**Formation energy and Debye temperature in crystals that contain lanthanum**

This entry lists 15 crystals that contain lanthanum together with their formation energy and Debye temperature, which I obtained from PET-OMAD-S calculations in UPET. Mean atomic masses follow from the formulas and are given here only for comparison.

```
crystal    structure  formation energy (eV/atom)  elastic Debye temperature (K)  mean atomic mass (u)
LaN        rock salt                       -1.15                            348                  76.5
La2InSi         Amm2                       -0.60                            208                 105.2
La4P3Se        Pm-3m                       -1.58                            217                  90.9
La4P3Te        Pm-3m                       -1.39                            208                  97.0
La4P3N         Pm-3m                       -1.22                            263                  82.8
La4P3S         Pm-3m                       -1.63                            241                  85.1
La4SeS3        Pm-3m                       -2.01                            249                  91.3
La3YAl8        P-4m2                       -0.46                            336                  60.1
LaY3      Cu3Au type                        0.11                            174                 101.4
LaSi            Pnma                       -0.78                            272                  83.5
La4TeS3        Pm-3m                       -1.81                            216                  97.4
LiLaGe        P6_3mc                       -0.69                            277                  72.8
La3Te2S       I4/mmm                       -1.60                            168                 117.3
La3PbTe4       Pm-3m                       -1.13                            147                 141.8
LaSc3N4         Cmmm                       -1.66                            613                  41.2
```

The highest formation energy here belongs to LaY3, at 0.11 eV/atom. At the other end is La4SeS3, with -2.01 eV/atom. I see no clear relation between the formation energy and the Debye temperature in this table. La4P3S and LaSc3N4 have nearly the same formation energy (-1.63 eV/atom and -1.66 eV/atom), but clearly different values of Debye temperature: 241 K and 613 K.